### Computed values of elastic constant C12, density and elastic constant C11 for crystals that contain bismuth

Calculations with MACE-MPA-0 in MACE yield the elastic constant C12, density and elastic constant C11 of 21 crystals that contain bismuth, which the table collects.

```
crystal	structure	C12 (GPa)	density (g/cm³)	C11 (GPa)
LuPtBi	half-Heusler	77	13.13	161
LiPt4Bi2P	P4/mmm	49	10.30	88
Cr3Fe3Bi2	P-6m2	26	9.39	43
NiSnBi2O6	R3	114	8.49	199
LuYBiP	R3m	33	8.08	102
Cd2Bi2O7	Fd-3m	64	7.84	179
LiAgBi2O6	R3	80	7.70	143
MgTiBi2O6	R-3	76	7.61	201
GaInBi2O6	P-3m1	203	7.58	60
ScInBi2O6	R-3	83	7.48	201
La2AlBiO6	P4/mmm	155	7.13	250
CaBi2O6	P4_2/mnm	79	6.87	121
ScAlGaBiO6	R3	134	6.55	277
Ca2CuBiO4	P4/mmm	108	5.88	269
Li4TaNbVBiO12	R3	69	5.70	166
NbSi2BiO8	I-4m2	74	5.60	273
AlInBiP	P3m1	40	5.60	46
Al4BiAs3O12	R3m	104	5.10	242
Mg4PbBi2P2	P4/mmm	34	5.05	66
Li5BiO	F-43m	11	3.47	51
Na6BiAs	P4/mmm	2	3.42	45
```

A higher elastic constant C11 is, for the most part, accompanied by a higher elastic constant C12. NbSi2BiO8 and GaInBi2O6 go against this tendency: NbSi2BiO8 has the higher elastic constant C11 of the two (273 GPa against 60 GPa), yet its elastic constant C12, 74 GPa, is lower than that of GaInBi2O6, 203 GPa. Taking the 14 crystals that contain oxygen as a group, their mean elastic constant C12 is 97 GPa, against 37 GPa for all others. With 203 GPa, GaInBi2O6 has the highest elastic constant C12 of all, while the elastic constant C12 of Na6BiAs, 2 GPa, is the lowest in the table.